Calculated mean nearest-neighbour distance and minimum direct gap of crystals that contain scandium

Consider the following 11 crystals that contain scandium. Their mean nearest-neighbour distance and minimum direct gap were calculated using GPAW 26.7.0 at the SCAN level, and the results are given in the table. The mean atomic mass column is obtained from the formula alone, not from the computed results.

| crystal | mean nearest-neighbour distance (Å) | minimum direct gap (eV) | mean atomic mass (u) |
|---|---|---|---|
| Na3ScF6 (Fm-3m) | 2.19 | 6.552 | 22.79 |
| ScAlN2 (P-4m2) | 1.97 | 3.351 | 24.99 |
| LiScS2 (R-3m) | 2.60 | 2.865 | 29.00 |
| ScN (P6_3/mmc) | 2.14 | 1.601 | 29.48 |
| ScN (rock salt) | 2.25 | 1.341 | 29.48 |
| Sc2BeP2S (P-6m2) | 2.31 | 1.506 | 32.16 |
| ScCuS2 (P3m1) | 2.34 | 1.786 | 43.16 |
| LaScO3 (P3m1) | 2.19 | 4.173 | 46.37 |
| ScInN2 (P3m1) | 2.11 | 1.749 | 46.95 |
| LuY2ScO6 (P-6m2) | 2.13 | 3.729 | 49.37 |
| ScCdPS (R3m) | 2.49 | 2.472 | 55.10 |

The largest mean nearest-neighbour distance in the table belongs to LiScS2, at 2.60 Å, and the smallest to ScAlN2, at 1.97 Å. No clear tendency links the mean nearest-neighbour distances to the minimum direct gaps of these crystals. Compare ScN (P6_3/mmc) and LuY2ScO6. Their mean nearest-neighbour distances are nearly equal (2.14 Å and 2.13 Å), whereas the minimum direct gap is 1.601 eV for the one and 3.729 eV for the other.